### Calculated effective hole mass, effective electron mass and band gap of crystals of three elements

Calculated values of the effective hole mass, effective electron mass and band gap for 18 crystals of three elements are summarized below. The calculations used PBE as implemented in GPAW.

| crystal | hole mass (mₑ) | electron mass (mₑ) | band gap (eV) |
|---|---|---|---|
| TaNbS5 (Cm) | 1.00 | 0.63 | 0.6 |
| ZnCd2Te3 (Cm) | 0.15 | 0.06 | 0.6 |
| Al2GaSb3 (I-4m2) | 0.11 | 0.05 | 0.6 |
| Zn3Te2S (Cm) | 0.21 | 0.10 | 0.6 |
| Al2InAs3 (P3m1) | 0.14 | 0.06 | 0.6 |
| CaMg2Sb2 (P-3m1) | 0.21 | 0.30 | 0.8 |
| Zn5HgS6 (P3m1) | 0.52 | 0.15 | 0.9 |
| Cs5AgS3 (P-62m) | 2.32 | 0.36 | 0.9 |
| Ga3In2P5 (Cm) | 0.17 | 0.08 | 1.0 |
| Na3Li3P2 (P3m1) | 0.48 | 0.17 | 1.1 |
| K2Sn2O3 (R-3m) | 0.23 | 0.31 | 1.2 |
| NaPbI3 (cubic perovskite) | 0.14 | 0.17 | 1.4 |
| Zn5CdS6 (P3m1) | 0.57 | 0.16 | 1.5 |
| NbAg3S4 (P-43m) | 0.78 | 1.38 | 1.6 |
| Al4As3F3 (Cm) | 0.30 | 0.19 | 1.9 |
| CaLu2S4 (spinel) | 0.80 | 0.50 | 2.6 |
| Cs2TeCl6 (Fm-3m) | 2.69 | 0.74 | 2.7 |
| Al2SiO5 (Pnnm) | 3.21 | 0.44 | 4.9 |

Crystals with a larger effective hole mass tend to have a larger effective electron mass as well, although the trend is not strict. Zn5HgS6 runs against this trend. Its effective hole mass is larger than that of CaMg2Sb2 (0.52 mₑ against 0.21 mₑ), yet its effective electron mass is smaller (0.15 mₑ against 0.30 mₑ). The values of the effective hole mass span a range between Al2GaSb3, at 0.11 mₑ, and Al2SiO5, at 3.21 mₑ.